Computed volume per atom, band gap and density of crystals that contain oxygen

Calculations with r2SCAN+rVV10 in VASP supplied the volume per atom, band gap and density shown for the 11 crystals that contain oxygen in this table. The column of mean atomic masses is derived from the formulas and is independent of the calculations.

| crystal | structure | volume per atom (Å³) | mean atomic mass (u) | band gap (eV) | density (g/cm³) |
|---|---|---|---|---|---|
| Ba2NbFeO6 | P4/mmm | 13.314 | 51.94 | 0.00 | 6.478 |
| SrCuO2 | P4/mmm | 13.092 | 45.79 | 0.00 | 5.808 |
| SnO | rock salt | 16.193 | 67.35 | 0.00 | 6.907 |
| VO | rock salt | 9.027 | 33.47 | 0.00 | 6.157 |
| NbO | Pm-3m | 12.433 | 54.45 | 0.00 | 7.273 |
| AlBiO3 | P3m1 | 13.081 | 56.79 | 1.60 | 7.209 |
| CeO2 | fluorite | 13.283 | 57.37 | 2.18 | 7.172 |
| BaCaTi2O6 | P4mm | 12.064 | 36.91 | 2.26 | 5.081 |
| Ba2ZrPbO6 | I4/m | 15.120 | 66.91 | 2.73 | 7.348 |
| HfTiO4 | F-43m | 26.890 | 48.39 | 4.59 | 2.988 |
| Li3TaO4 | I-43m | 9.191 | 33.22 | 4.92 | 6.002 |

No consistent pattern links the density to the band gap among these crystals.